All 15 crystals of three elements in the table were run through UPET 0.3.1 with PET-MAD-S 1.6 to obtain their volume per atom and formation energy.

| crystal | structure | volume per atom (Å³) | formation energy (eV/atom) |
|---|---|---|---|
| Ca2AsF | R-3m | 21.64 | -2.21 |
| MgNbMo2 | P2/m | 16.75 | 0.20 |
| Ca2SnS4 | Ama2 | 24.65 | -1.57 |
| Al2Au2C3 | R3m | 13.34 | 0.78 |
| Al3In2Sb5 | Imm2 | 31.56 | -0.25 |
| BaCdF4 | P4/mmm | 16.14 | -3.29 |
| Cu5AgSn2 | Pm | 14.87 | 0.07 |
| SrHfI2 | P-3m1 | 29.61 | -0.53 |
| CaInAs | P6_3/mmc | 25.49 | -0.48 |
| PdPtGe | Amm2 | 15.33 | -0.47 |
| NaAsTe2 | P4/mbm | 29.42 | -0.19 |
| ZrSnSe4 | Imma | 27.03 | -0.96 |
| CuBiSe2 | R3m | 27.16 | -0.12 |
| TiAl6Mo | Cmmm | 15.15 | -0.41 |
| GaAlAs2 | R3m | 22.87 | -0.53 |

Knowing the volume per atom of a crystal here says little about its formation energy. Range of formation energy: from -3.29 eV/atom for BaCdF4 up to 0.78 eV/atom for Al2Au2C3. Mean formation energy: -1.42 eV/atom for the 3 crystals that contain calcium, -0.47 eV/atom for all others.